Below are 19 films with (11-20) faces with their work function, maximum atomic spin moment and surface energy. All values were calculated with PBEsol in Quantum ESPRESSO.

| crystal | crystal structure | film | work function (eV) | max. spin moment of an atom (μB) | surface energy (J/m²) |
|---|---|---|---|---|---|
| AlCo(11-20) | R-3m | 5.4 Å | 4.22 | 1.1 | 2.067 |
| VTl2CS(11-20) | P-6m2 | 6.9 Å | 3.52 | 0.8 | 0.301 |
| CoAg(11-20) | R-3m | 4.0 Å | 4.47 | 1.9 | 1.511 |
| CoCu(11-20) | R-3m | 6.1 Å | 4.60 | 1.8 | 2.341 |
| CoNiPt(11-20) | P3m1 | 5.2 Å | 4.85 | 2.0 | 2.398 |
| FeCu(11-20) | R-3m | 6.2 Å | 4.36 | 2.8 | 2.285 |
| NiPt(11-20) | R-3m | 5.4 Å | 5.11 | 1.0 | 2.446 |
| CoRu(11-20) | R-3m | 6.4 Å | 4.63 | 1.6 | 2.972 |
| Cr3Te2Se(11-20) | P-6m2 | 3.8 Å | 4.25 | 3.5 | 0.321 |
| Ni(11-20) | hcp | 3.7 Å | 4.56 | 0.8 | 2.666 |
| CrCuSe2(11-20) | R3m | 7.4 Å | 4.80 | 2.9 | 0.564 |
| CoNiCu4(11-20) | R-3m | 5.7 Å | 4.81 | 1.8 | 1.484 |
| KTiSe2(11-20) | R3m | 5.6 Å | 3.24 | 0.2 | 0.362 |
| CoCu2(11-20) | CdI2 type | 3.7 Å | 4.55 | 1.9 | 2.203 |
| CrFeTe2(11-20) | P-3m1 | 6.0 Å | 4.43 | 3.0 | 0.944 |
| CrSe(11-20) | NiAs type | 3.7 Å | 4.19 | 2.5 | 0.421 |
| FeCo(11-20) | R-3m | 8.7 Å | 4.33 | 2.9 | 2.762 |
| CrSb(11-20) | NiAs type | 3.9 Å | 5.09 | 3.1 | 0.982 |
| VSe(11-20) | NiAs type | 5.5 Å | 4.39 | 1.4 | 0.769 |

The work function does not follow the maximum atomic spin moment in any clear way in this set. The mean maximum atomic spin moment is 3.0 μB for the 5 crystals that contain chromium and 1.6 μB for all the others. Cr3Te2Se(11-20) has the largest maximum atomic spin moment in the table, at 3.5 μB, and KTiSe2(11-20) the smallest, at 0.2 μB.